**Calculated change in volume per atom, gap between filled and empty levels, distance to the site's neighbours and maximum atomic spin moment for manganese-doped crystals that contain sulfur**

The table lists 8 manganese-doped crystals that contain sulfur with their change in volume per atom, gap between filled and empty levels, distance to the site's neighbours and maximum atomic spin moment. All values were calculated with r2SCAN+rVV10 in the unnamed plane-wave code.

```
crystal,crystal structure,defect,change in volume (%),gap between filled and empty levels (eV),mean distance to neighbours (Å),max. spin moment of an atom (μB)
ZnS,P6_3mc,"Mn-doped, cell of 36 atoms",0.61,2.316,2.3848,4.30
Cu2ZnSnS4,I-4,"Mn-doped, cell of 32 atoms",0.58,0.434,2.3868,4.25
MgZnCd2S4,P3m1,"Mn-doped, cell of 32 atoms",0.62,1.874,2.4478,4.23
CrCuS2,R3m,"Mn-doped, cell of 28 atoms",0.54,0.000,2.5061,3.85
Cu2AgPS4,I-42m,"Mn-doped, cell of 32 atoms",1.08,0.271,2.3292,3.72
SnS2,P6_3mc,"Mn-doped, cell of 54 atoms",-0.88,1.219,2.4035,3.22
HfS2,CdI2 type,"Mn-doped, cell of 27 atoms",-1.48,0.730,2.3993,3.17
WS2,P6_3/mmc,"Mn-doped, cell of 24 atoms",-0.65,0.000,2.3243,1.86
```

The distance to the site's neighbours ranges from 2.3243 Å for Mn-doped WS2 to 2.5061 Å for Mn-doped CrCuS2. These crystals show no clear relation between maximum atomic spin moment and distance to the site's neighbours.